Computed work function and mean nearest-neighbour distance across films with (110) faces that contain silver

Set: 15 films with (110) faces that contain silver. Quantities: work function and mean nearest-neighbour distance. Source: PBE calculations in VASP.

| crystal | crystal structure | film | work function (eV) | mean nearest-neighbour distance (Å) |
|---|---|---|---|---|
| SrAg2(110) | Imma | 4.1 Å | 3.0 | 2.925 |
| Zn2Ni3Ag(110) | – | 12 Å, Ag at the surface | 4.7 | 2.493 |
| AlNiAg(110) | I4mm | 6.4 Å | 4.5 | 2.495 |
| Al2CoAg(110) | P4/mmm | 6.1 Å | 4.7 | 2.550 |
| Sr2LiAg3(110) | – | 8 Å, Li at the surface | 2.7 | 2.951 |
| Al3NiAg2(110) | P4/mmm | 6.3 Å | 4.5 | 2.638 |
| LiMg2Ag(110) | Heusler | 4.7 Å | 3.5 | 2.824 |
| Li3Mn2Ag5(110) | – | 11 Å, Mn at the surface | 4.2 | 2.736 |
| LiAg2(110) | – | 7 Å, Ag at the surface | 4.0 | 2.644 |
| NaYInAg(110) | – | 8 Å, In at the surface | 3.4 | 3.115 |
| Sr2ZnAg3(110) | – | 8 Å, Zn at the surface | 3.1 | 2.922 |
| AgIrRu2(110) | Pmmm | 8.9 Å | 5.0 | 2.624 |
| TaCo2Ag(110) | Heusler | 8.5 Å | 4.7 | 2.496 |
| LiAg(110) | CsCl type | 13.5 Å | 3.5 | 2.724 |
| NiCuAgSn(110) | F-43m | 4.4 Å | 4.2 | 2.618 |

In most cases, where the work function is larger, the mean nearest-neighbour distance is smaller. AgIrRu2(110) goes against this. Its work function is larger than that of AlNiAg(110) (5.0 eV against 4.5 eV). Yet its mean nearest-neighbour distance is larger (2.624 Å against 2.495 Å). Top of the range in mean nearest-neighbour distance: NaYInAg(110), 3.115 Å. Bottom: Zn2Ni3Ag(110), 2.493 Å.